Volume per atom and longitudinal speed of sound in crystals of space group Pmc2_1

The table lists the volume per atom and longitudinal speed of sound of 10 crystals of space group Pmc2_1, calculated with SevenNet-l3i5 in SevenNet. The mean atomic mass follows from the formula alone and was not calculated.

```
crystal     volume per atom (Å³)  mean atomic mass (u)  longitudinal speed of sound (km/s)
Mg3ZnSi2O8                 10.77                 23.03                                7.38
ZrTiSi2                    16.55                 48.82                                7.06
WMoN2                      10.36                 76.95                                6.21
CoPdSi2                    13.46                 55.38                                5.59
Ni3IrSi4                   12.90                 60.08                                5.56
SrMgC2O6                   11.71                 23.19                                5.32
Ru2SiP                     13.74                 65.30                                5.08
TaIr2MoSi2                 14.72                119.58                                4.77
La4Se3SO2                  25.36                 85.66                                3.76
Pt4SiGe                    15.52                146.84                                3.44
```

Across the table, longitudinal speed of sound and mean atomic mass tend to run in opposite directions: crystals with a higher longitudinal speed of sound mostly have a lower mean atomic mass. WMoN2 and SrMgC2O6 run counter to this trend. The longitudinal speed of sound is 6.21 km/s for WMoN2 and 5.32 km/s for SrMgC2O6, whereas the mean atomic mass is 76.95 u and 23.19 u, so that the mean atomic mass of WMoN2 is higher despite its higher longitudinal speed of sound. The lowest longitudinal speed of sound in the table is that of Pt4SiGe (3.44 km/s), and the highest longitudinal speed of sound is that of Mg3ZnSi2O8 (7.38 km/s).